The table below lists the mean nearest-neighbour distance and surface energy of 15 films with (001) faces, as calculated with PET-OMat-S in UPET 0.3.1.

| crystal | crystal structure | film | mean nearest-neighbour distance (Å) | surface energy (J/m²) |
|---|---|---|---|---|
| Mn(001) | fcc | 14.0 Å | 2.510 | 2.53 |
| TiSi(001) | Pnma | 5.0 Å | 2.467 | 2.27 |
| ZrO2(001) | P2_1/c | 7.8 Å | 2.006 | 1.16 |
| Ni3Sn4(001) | C2/m | 10.0 Å | 2.568 | 0.84 |
| ZrN(001) | rock salt | 13.8 Å | 2.254 | 1.16 |
| VPt2(001) | Immm | 16.8 Å | 2.698 | 2.05 |
| WGe(001) | P2_13 | 10.0 Å | 2.547 | 1.66 |
| SnSe(001) | rock salt | 15.0 Å | 2.886 | 0.14 |
| Pd(001) | fcc | 13.7 Å | 2.778 | 1.48 |
| ZrAs2(001) | Pnma | 13.5 Å | 2.685 | 1.17 |
| Ru(001) | fcc | 16.9 Å | 2.629 | 2.96 |
| OsSe2(001) | Pa-3 | 8.9 Å | 2.422 | 1.05 |
| CoCu(001) | Pmmn | 5.0 Å | 2.438 | 1.82 |
| NiCu(001) | C2/m | 15.4 Å | 2.452 | 2.17 |
| Al(001) | fcc | 6.0 Å | 2.853 | 0.92 |

Ordering the crystals by surface energy does not bring any evident order to their mean nearest-neighbour distance. Compare ZrO2(001) and ZrAs2(001). Their surface energy is almost equal, at 1.16 J/m² and 1.17 J/m², whereas the mean nearest-neighbour distance is 2.006 Å for the one and 2.685 Å for the other.